### Calculated mean nearest-neighbour distance, Poisson's ratio, elastic constant C12 and Debye temperature for crystals that contain barium

This table covers 6 crystals that contain barium. It shows mean nearest-neighbour distance, Poisson's ratio, elastic constant C12 and Debye temperature. Each value is a PET-OMat-S+D3(BJ) result from UPET.

| crystal | mean nearest-neighbour distance (Å) | Poisson's ratio | C12 (GPa) | elastic Debye temperature (K) |
|---|---|---|---|---|
| BaNb2P2O11 (R-3m) | 1.7416 | 0.2437 | 69 | 478 |
| BaS (rock salt) | 3.1945 | 0.2572 | 15 | 250 |
| Ba6GeO8 (Fm-3m) | 2.3903 | 0.2747 | 46 | 327 |
| BaO (rock salt) | 2.7849 | 0.2903 | 49 | 306 |
| BaCl2 (P-62m) | 3.1510 | 0.3154 | 30 | 211 |
| BaCa2AsP (P4mm) | 2.8456 | 0.3690 | 8 | 167 |

Poisson's ratio spans from 0.2437 for BaNb2P2O11 to 0.3690 for BaCa2AsP. So BaCa2AsP has the highest Poisson's ratio and BaNb2P2O11 the lowest Poisson's ratio. There is a tendency here. Crystals with a higher Debye temperature mostly show a lower Poisson's ratio. Not every crystal fits. Ba6GeO8 has a higher Debye temperature than BaS (327 K against 250 K), but a higher Poisson's ratio (0.2747 against 0.2572).